The maximum gap near the Fermi level, change in volume per atom and distance to the site's neighbours of point defects in crystals that contain hydrogen as calculated

This table holds calculated maximum gap near the Fermi level, change in volume per atom and distance to the site's neighbours for 20 point defects in crystals that contain hydrogen. I ran the calculations in VASP at the PBEsol level.

| crystal | crystal structure | defect | max. gap near the Fermi level (eV) | change in volume (%) | mean distance to neighbours (Å) |
|---|---|---|---|---|---|
| AlHO2 | Pnma | 25% Mg | 5.904 | 4.6 | 2.053 |
| KB3H3 | Fm-3m | Na-doped, cell of 56 atoms | 4.850 | -2.2 | 3.081 |
| LiH2BrO | Cmcm | I-doped, cell of 40 atoms | 4.035 | 2.7 | 2.412 |
| RbKH2 | P4/mmm | 25% O | 3.400 | -4.9 | 3.111 |
| Na2HCl | R-3m | Te-doped, −0.8% biaxial strain in the (0001) plane, cell of 28 atoms | 2.962 | 3.0 | 2.977 |
| LiAlH4 | Cmm2 | 6.25% O, +0.75% biaxial strain in the (110) plane | 2.854 | -3.6 | 1.739 |
| K2PtH4 | I4/mmm | Rb-doped, cell of 28 atoms | 2.573 | 1.8 | 2.897 |
| YbH2 | Pnma | Lu-doped, cell of 48 atoms | 2.274 | -1.1 | 2.186 |
| BaGaBH2O3 | P6_3/m | 16.7% Ge | 2.272 | 3.9 | 1.802 |
| NaH | rock salt | Cd-doped, cell of 32 atoms | 2.120 | -0.4 | 2.297 |
| CaB2H8 | P4_2/m | 25% Zn | 2.020 | 7.1 | 1.759 |
| Li2H2SeO5 | P2_1 | 25% Hg | 1.881 | 4.8 | 2.581 |
| BaSrLi2H6 | P4/mmm | 8.33% O | 1.825 | 0.2 | 1.825 |
| GaHO2 | Pnma | 12.5% Pb | 1.676 | 6.3 | 2.281 |
| NaHO | P2_1/m | 12.5% F, +0.75% biaxial strain in the (010) plane | 1.466 | 0.0 | 1.525 |
| LiH2N | I-4 | C-doped, cell of 32 atoms | 1.449 | 2.1 | 1.119 |
| AlH3 | Pnnm | 16.7% Ge | 1.092 | 4.3 | 1.766 |
| CrH12IN4Cl2 | C2/m | S-doped, cell of 40 atoms | 1.048 | -1.2 | 2.217 |
| Na2LiAlH6 | Fm-3m | Ag-doped, cell of 40 atoms | 0.984 | 3.1 | 1.928 |
| SrCaH4 | P4/mmm | 6.25% O | 0.571 | 0.0 | 2.658 |

The change in volume per atom ranges from -4.9 % for RbKH2 with 25% O to 7.1 % for CaB2H8 with 25% Zn. There is no clear tendency linking the distance to the site's neighbours with the change in volume per atom among these crystals.